**Overview of the calculated density of states near the Fermi level and change in volume per atom of point defects in crystals that contain silicon**

Calculations with PBEsol in the unnamed code were carried out for 9 point defects in crystals that contain silicon. The resulting density of states near the Fermi level and change in volume per atom are summarized in the table.

```
crystal     crystal structure                      defect  DOS within 0.4 eV of the Fermi level (states/eV per atom)  change in volume (%)
BaSi2               CdI2 type                    16.7% Sc                                                       0.34                 −4.81
Y2Al3SiSn                  Cm  In-doped, cell of 28 atoms                                                       0.33                  0.01
Zr2HfTiSi4                 Pm  Nb-doped, cell of 32 atoms                                                       0.33                  0.07
WSi2                   I4/mmm  Mn-doped, cell of 27 atoms                                                       0.24                  0.46
Si2Ge7Sn                  R3m  As-doped, cell of 30 atoms                                                       0.16                  0.59
TiSi                     Pnma  Pt-doped, cell of 32 atoms                                                       0.51                  1.45
FeCo2Si               Heusler  Ir-doped, cell of 32 atoms                                                       1.06                  1.48
Pt4Si3Ge                   Pm  Sb-doped, cell of 32 atoms                                                       0.27                  2.38
TaSiC2                   P3m1  In-doped, cell of 32 atoms                                                       0.21                  2.66
```

The change in volume per atom is largest for In-doped TaSiC2 (2.66 %) and smallest for BaSi2 with 16.7% Sc (−4.81 %). A clear correlation between density of states near the Fermi level and change in volume per atom is not found in the present data.